Elastic constant C44, elastic constant C13 and longitudinal speed of sound of crystals that contain cadmium

Using the chgnet package, I obtained the elastic constant C44, elastic constant C13 and longitudinal speed of sound of 6 crystals that contain cadmium at the CHGNet 0.3.0 level. These calculated values are listed in the table.

```json
[
  {"crystal": "HgCdSe2", "structure": "P-4m2", "C44 (GPa)": 3, "C13 (GPa)": 38.80, "longitudinal speed of sound (km/s)": 2.712},
  {"crystal": "Mg2Cd3Te5", "structure": "I-4m2", "C44 (GPa)": 4, "C13 (GPa)": 35.07, "longitudinal speed of sound (km/s)": 2.942},
  {"crystal": "BaCd2P2", "structure": "P-3m1", "C44 (GPa)": 9, "C13 (GPa)": 25.99, "longitudinal speed of sound (km/s)": 3.000},
  {"crystal": "Cd2SeS", "structure": "P-4m2", "C44 (GPa)": 14, "C13 (GPa)": 47.12, "longitudinal speed of sound (km/s)": 3.423},
  {"crystal": "CdCO3", "structure": "R-3c", "C44 (GPa)": 23, "C13 (GPa)": 67.29, "longitudinal speed of sound (km/s)": 4.818},
  {"crystal": "CdCoO2", "structure": "P4/mmm", "C44 (GPa)": 39, "C13 (GPa)": 134.33, "longitudinal speed of sound (km/s)": 5.487}
]
```

I find the highest elastic constant C13 for CdCoO2 (134.33 GPa) and the lowest elastic constant C13 for BaCd2P2 (25.99 GPa). I observe a general tendency for the longitudinal speed of sound to be higher in crystals whose elastic constant C13 is higher, with some exceptions. This does not hold for HgCdSe2 and BaCd2P2. Although HgCdSe2 has the higher elastic constant C13 (38.80 GPa against 25.99 GPa), its longitudinal speed of sound (2.712 km/s) is lower than that of BaCd2P2 (3.000 km/s).